Films that contain nitrogen compared by electron affinity, ionisation energy and minimum direct gap

Here we compare 8 films that contain nitrogen by their electron affinity, ionisation energy and minimum direct gap. All values come from calculations with HSEsol in VASP 6.6.1. PBEsol provides the relaxed crystal structures that these calculations start from.

| crystal | crystal structure | film | electron affinity (eV) | ionisation energy (eV) | minimum direct gap (eV) |
|---|---|---|---|---|---|
| ScInN2(11-20) | P3m1 | 3.5 Å | 2.671 | 5.19 | 2.6 |
| LuCuIN(11-20) | P3m1 | 5.6 Å | 2.512 | 4.48 | 2.1 |
| LaTaN2O(110) | Fmmm | 11.2 Å | 3.281 | 5.39 | 2.1 |
| ScAlN2(110) | P4/mmm | 4.3 Å | 2.100 | 4.21 | 2.1 |
| AlN(110) | rock salt | 5.7 Å | 3.501 | 5.44 | 1.9 |
| Ge3N4(0001) | – | 8 Å, N at the surface | 4.880 | 6.82 | 1.9 |
| GaIn3N4(010) | Cm | 8.6 Å | 4.644 | 6.13 | 1.5 |
| Sn3N4(0001) | P6_3/m | 8.6 Å | 5.548 | 6.52 | 1.0 |

When we move to crystals whose ionisation energy is higher, the electron affinity mostly becomes larger too. Ge3N4(0001) runs against this tendency: its ionisation energy is higher than that of Sn3N4(0001) (6.82 eV against 6.52 eV), yet its electron affinity is smaller (4.880 eV against 5.548 eV).